Calculated formation energy and band gap of crystals of three elements

Below are 13 crystals of three elements with their formation energy and band gap. The values come from calculations with LDA, run in CP2K.

| crystal | formation energy (eV/atom) | band gap (eV) |
|---|---|---|
| Zn4Se3S (Cm) | −0.74 | 1.36 |
| CrMoS4 (P-6m2) | −1.01 | 0.17 |
| TiGeO4 (F-43m) | −2.50 | 4.32 |
| Hg5Te4S (Imm2) | −0.16 | 0.00 |
| Na3I2Br (P4/mmm) | −1.52 | 1.92 |
| Ge4Sn3C (P-43m) | 0.44 | 0.00 |
| LaNi2Ge2 (I4/mmm) | −0.67 | 0.00 |
| MgZn3S4 (P3m1) | −1.05 | 2.14 |
| Mg2In3As3 (P4mm) | −0.01 | 0.00 |
| BSbAs2 (P-3m1) | 0.27 | 0.00 |
| ZnCd3S4 (P3m1) | −0.71 | 1.02 |
| Ca3Mg3N4 (C2) | −0.90 | 0.80 |
| Si3GeSn2 (Imm2) | 0.11 | 0.00 |

Crystals with a larger band gap mostly have a lower formation energy. Not every pair fits. For Zn4Se3S the band gap is 1.36 eV, for CrMoS4 it is 0.17 eV, so Zn4Se3S has the larger band gap. Its formation energy, −0.74 eV/atom, is still higher than that of CrMoS4, −1.01 eV/atom.